Densities of states near the Fermi level of 16 crystals of space group I4/mmm, from LDA calculations in CP2K. Geometries come from a relaxation with PBEsol. The mean atomic mass is not calculated but taken from the formula.

```
crystal,mean atomic mass (u),DOS within 0.2 eV of the Fermi level (states/eV per atom)
ZrFe2Ge2,69.6,1.1
FeNi3,58.0,1.0
CsFe2As2,78.9,0.9
TlNi2S2,77.2,0.9
ZrFe2Si2,51.8,0.8
FeCo2,57.9,0.8
ZrFe2Sn2,88.1,0.7
LaMn2Si2,61.0,0.6
ZrCo2Si2,53.1,0.5
NaFe2Sb2,75.6,0.5
LaNi2P2,63.6,0.4
YNi2P2,53.6,0.3
Mg2InPO2,37.7,0.1
MoSi2,50.7,0.1
YSc2N3,36.8,0.0
Mg2ScPO2,26.1,0.0
```

Mean atomic mass and density of states near the Fermi level tend to rise together in this table. Against the trend, LaNi2P2 has a higher mean atomic mass than ZrFe2Si2, 63.6 u against 51.8 u, while its density of states near the Fermi level of 0.4 states/eV per atom is lower than the 0.8 states/eV per atom of ZrFe2Si2. The same holds for ZrFe2Sn2 against FeNi3, where the mean atomic mass is higher for ZrFe2Sn2 (88.1 u against 58.0 u) while the density of states near the Fermi level is lower (0.7 states/eV per atom against 1.0 states/eV per atom). With one element replaced down its group (ZrFe2Si2 0.8 states/eV per atom, ZrFe2Ge2 1.1 states/eV per atom, ZrFe2Sn2 0.7 states/eV per atom), density of states near the Fermi level does not change in one direction. Crystals that contain iron (7 of them) average 0.8 states/eV per atom in density of states near the Fermi level, against 0.3 states/eV per atom for the others.